The Debye temperature and lattice thermal conductivity at 300 K tabulated here were calculated for 15 crystals of space group I-4m2. The calculations used PBEsol and were run in VASP 6.6.1.

| crystal | elastic Debye temperature (K) | lattice thermal conductivity at 300 K (W/(m K)) |
|---|---|---|
| Hg3TeS2 | 144.7 | 1 |
| ZnCd2Te3 | 178.0 | 5 |
| Zn2HgTe3 | 186.5 | 2 |
| ZnCd2Se3 | 205.4 | 6 |
| MgZn2Se3 | 258.2 | 12 |
| Al2GaSb3 | 271.6 | 30 |
| In3AsP2 | 273.5 | 32 |
| GaIn2P3 | 328.0 | 37 |
| Ga3SbP2 | 348.1 | 21 |
| Al2GaAs3 | 361.7 | 36 |
| AlGa2As2P | 376.8 | 35 |
| Al3AsP2 | 469.1 | 42 |
| Al2GaP3 | 489.4 | 39 |
| NbAlO4 | 576.0 | 14 |
| Al2GaN3 | 776.2 | 117 |

The highest lattice thermal conductivity at 300 K in the table belongs to Al2GaN3 (117 W/(m K)). The lowest lattice thermal conductivity at 300 K belongs to Hg3TeS2 (1 W/(m K)). Crystals with a higher Debye temperature tend, on the whole, to have a higher lattice thermal conductivity at 300 K as well. One departure from the trend involves NbAlO4 and GaIn2P3. The Debye temperature is 576.0 K for NbAlO4 and 328.0 K for GaIn2P3, whereas the lattice thermal conductivity at 300 K is 14 W/(m K) and 37 W/(m K) respectively, so the lattice thermal conductivity at 300 K of NbAlO4 is lower despite its higher Debye temperature. A mean lattice thermal conductivity at 300 K of 3 W/(m K) is found for the 3 crystals that contain tellurium, and one of 35 W/(m K) for those that do not.